The values below are density of states near the Fermi level, defect formation energy and outward shift of the neighbours of 9 point defects in crystals that contain silver, computed with r2SCAN as implemented in the unnamed plane-wave code.

| crystal | crystal structure | defect | DOS within 0.4 eV of the Fermi level (states/eV per atom) | defect formation energy (eV) | mean outward shift of neighbours (Å) |
|---|---|---|---|---|---|
| Ti4Al5Ag | P4/mmm | Ti vacancy (site 2 of 2), cell of 39 atoms | 0.625 | 1.90 | −0.030 |
| Ga2Ag9Sn | P-3m1 | Sn-on-Ga antisite, cell of 36 atoms | 0.294 | 0.11 | 0.053 |
| Ag4SnBi | F-43m | Ag vacancy, cell of 23 atoms | 0.350 | 0.46 | −0.087 |
| YMgAg | P-62m | Mg vacancy (9-fold site), cell of 26 atoms | 0.841 | 0.58 | −0.240 |
| Li3Ag3Sn2 | Pmm2 | Sn vacancy (site 1 of 2), −1% biaxial strain in the (001) plane, cell of 31 atoms | 0.278 | 1.21 | −0.014 |
| Ni3Cu2AgSn2 | Cmmm | Sn vacancy (site 1 of 2), cell of 31 atoms | 0.510 | 1.89 | −0.097 |
| CrAg2O2 | P-3m1 | Ag-on-Cr antisite, cell of 35 atoms | 0.267 | 6.68 | 0.210 |
| AgAu7 | Fm-3m | Ag vacancy, cell of 31 atoms | 0.267 | 0.63 | −0.047 |
| In3Cu8Ag | R3m | In vacancy (next to 1 Ag, 12 Cu and 3 In), cell of 35 atoms | 0.345 | 1.06 | −0.053 |

The largest outward shift of the neighbours in the table belongs to the Ag-on-Cr antisite in CrAg2O2 (0.210 Å), the smallest to the Mg vacancy in YMgAg (−0.240 Å). In this table, the outward shift of the neighbours tends to fall as the density of states near the Fermi level rises. Compare the Sn-on-Ga antisite in Ga2Ag9Sn and the Ag vacancy in AgAu7: the density of states near the Fermi level is 0.294 states/eV per atom for the Sn-on-Ga antisite in Ga2Ag9Sn and 0.267 states/eV per atom for the Ag vacancy in AgAu7, yet the outward shift of the neighbours of the Sn-on-Ga antisite in Ga2Ag9Sn, 0.053 Å, is larger than that of the Ag vacancy in AgAu7, −0.047 Å. Defect energies are for neutral defects, with atoms exchanged with the pure elements.